We calculate the formation energy and mean nearest-neighbour distance of 9 crystals that contain selenium with LDA, using CP2K, and collect the results in the table below.

```
crystal             formation energy (eV/atom)  mean nearest-neighbour distance (Å)
Ga2SeS (P-3m1)                         −0.6579                               2.3784
Cd3Se2S (Immm)                         −0.4924                               2.7313
SnSeS (P-3m1)                          −0.4000                               2.6292
Cd6Te2Se3S (C2/m)                      −0.3857                               2.7643
ZnSe2 (Pa-3)                           −0.3433                               2.4525
MgSn5Se6 (Cmm2)                        −0.3303                               2.7841
BiSbTe2Se (P2_1/m)                     −0.2189                               2.9771
Sb5AsTe3Se3 (P3m1)                     −0.1123                               2.8808
Ge2TeSe (P4/mmm)                       −0.0961                               2.8564
```

Sort the table by mean nearest-neighbour distance, and the formation energy mostly increases along with it. The tendency breaks for Cd3Se2S and ZnSe2. With 2.7313 Å against 2.4525 Å, the mean nearest-neighbour distance of Cd3Se2S is larger, yet its formation energy (−0.4924 eV/atom) is lower than that of ZnSe2 (−0.3433 eV/atom). The mean nearest-neighbour distance is largest for BiSbTe2Se, at 2.9771 Å, and smallest for Ga2SeS, at 2.3784 Å.